# The lattice parameter a, maximum zone-centre phonon frequency without LO shift and effective electron mass of crystals of space group P4/nmm that contain oxygen

The lattice parameter a, maximum zone-centre phonon frequency without LO shift and effective electron mass of 6 crystals of space group P4/nmm that contain oxygen were computed with PBE+D3(BJ). Quantum ESPRESSO 7.5 was used for all runs, and the table shows the results.

| crystal | a (Å) | max. phonon at Γ, no LO shift (cm⁻¹) | electron mass (mₑ) |
|---|---|---|---|
| BiClO | 3.906 | 466 | 0.4 |
| BiIO | 4.007 | 429 | 0.3 |
| BiBrO | 3.935 | 454 | 0.4 |
| LiInO2 | 3.320 | 705 | 0.4 |
| LaIO | 4.147 | 448 | 0.8 |
| PbO | 4.031 | 396 | 0.3 |

LaIO has the largest lattice parameter a in the table, 4.147 Å. LiInO2 has the smallest, 3.320 Å. As a tendency, the lattice parameter a is smaller in crystals whose maximum zone-centre phonon frequency without LO shift is higher. An exception to the trend: LaIO has a higher maximum zone-centre phonon frequency without LO shift than BiIO (448 cm⁻¹ against 429 cm⁻¹), but a larger lattice parameter a (4.147 Å against 4.007 Å). Down the group, the lattice parameter a rises without a break: BiClO 3.906 Å, BiBrO 3.935 Å, BiIO 4.007 Å.